Listed below are the mean nearest-neighbour distance, formation energy and elastic constant C33 of 6 crystals that contain sulfur, as calculated with PET-MAD-S 1.6 in UPET 0.3.1.

| crystal | mean nearest-neighbour distance (Å) | formation energy (eV/atom) | C33 (GPa) |
|---|---|---|---|
| ZnPbS2 (P3m1) | 2.47 | -0.6867 | 53.35 |
| Cd3Hg5S8 (P3m1) | 2.56 | -0.4517 | 83.86 |
| Zn5SeS4 (R3m) | 2.35 | -0.9852 | 134.31 |
| CaAl4PbS8 (P422) | 2.37 | -1.3944 | 134.48 |
| Tl2SnAs2S6 (P-3) | 2.46 | -0.4205 | 31.58 |
| Zn7Se3S4 (R3m) | 2.36 | -0.9476 | 128.01 |

The highest elastic constant C33 in the table belongs to CaAl4PbS8, at 134.48 GPa, and the lowest to Tl2SnAs2S6, at 31.58 GPa. Sorting by elastic constant C33 brings out a trend: the formation energy is mostly lower where the elastic constant C33 is higher, even if not in every case. One exception is Cd3Hg5S8: its elastic constant C33 is higher than that of ZnPbS2 (83.86 GPa against 53.35 GPa), yet its formation energy is higher, at -0.4517 eV/atom against -0.6867 eV/atom.